**Effective electron mass and band gap of crystals of three elements**

This table gathers calculated values of effective electron mass and band gap for 12 crystals of three elements. The calculations used PBE and were run in SIESTA. The geometries used here come from earlier relaxations with PBEsol. Mean atomic masses are taken from the chemical formulas rather than from the calculations.

| crystal | mean atomic mass (u) | electron mass (mₑ) | band gap (eV) |
|---|---|---|---|
| SrZrO2 (R3m) | 52.71 | 1.08 | 0.3 |
| ZrHfS4 (Pc) | 66.33 | 0.84 | 0.9 |
| Zr3HfS8 (P1) | 59.05 | 0.73 | 0.9 |
| BaTiO3 (C222_1) | 46.64 | 0.69 | 2.0 |
| Na3Li2F5 (R-3m) | 17.78 | 0.67 | 6.9 |
| Si2SnO6 (C2) | 30.10 | 0.64 | 3.4 |
| ZrHf3S8 (P1) | 73.60 | 0.63 | 1.0 |
| MgRh2O4 (spinel) | 42.02 | 0.58 | 1.1 |
| NaMnF3 (cubic perovskite) | 26.98 | 0.55 | 1.3 |
| ZrSi5Ge6 (C2) | 55.62 | 0.43 | 0.4 |
| Zr3HfS8 (P-43m) | 59.05 | 0.37 | 0.9 |
| GaInS2 (Pmn2_1) | 62.17 | 0.26 | 1.3 |

The effective electron mass is largest for SrZrO2 (1.08 mₑ) and smallest for GaInS2 (0.26 mₑ). Here the effective electron mass and the band gap appear largely unrelated. On average, the effective electron mass is 0.75 mₑ for the 4 crystals that contain oxygen and 0.56 mₑ for the others.